## How films that contain arsenic compare in electron affinity, band gap and mean nearest-neighbour distance

For 11 films that contain arsenic, the electron affinity, band gap and mean nearest-neighbour distance were calculated with r2SCAN in VASP, and the table gathers the results.

```
crystal,crystal structure,film,electron affinity (eV),band gap (eV),mean nearest-neighbour distance (Å)
AlInAsP(11-20),P3m1,6.2 Å,4.280,1.43,2.407
Ga3Sb2As(010),Imm2,19.0 Å,4.176,0.57,2.523
Ga5As2P3(100),C2,17.5 Å,3.639,1.32,2.396
In5Sb2As3(100),I-4m2,6.7 Å,4.387,0.40,2.702
PdAs2O6(11-20),P-31m,7.3 Å,6.411,0.38,1.816
AlIn2As3(100),I-4m2,8.4 Å,3.883,1.37,2.537
AlIn2Sb2As(010),Imm2,19.8 Å,4.102,0.68,2.632
CuAsS(010),Pnma,5.6 Å,3.887,1.12,2.193
BAs(110),zinc blende,22.0 Å,4.728,0.52,2.057
SbAs(11-20),R3m,10.1 Å,4.575,0.25,2.616
AlInAs2(11-20),P3m1,6.2 Å,4.344,1.19,2.485
```

Of all the crystals listed, PdAs2O6(11-20) has the largest electron affinity (6.411 eV) and Ga5As2P3(100) the smallest electron affinity (3.639 eV). As a rule, though not without exceptions, the electron affinity is smaller where the band gap is larger. The rule does not hold for every pair. AlInAsP(11-20) has a larger band gap than CuAsS(010) (1.43 eV against 1.12 eV), yet a larger electron affinity (4.280 eV against 3.887 eV). Comparing AlInAs2(11-20) with Ga3Sb2As(010) gives one more exception. The larger band gap belongs to AlInAs2(11-20), at 1.19 eV against 0.57 eV, but its electron affinity of 4.344 eV is still larger than the 4.176 eV of Ga3Sb2As(010).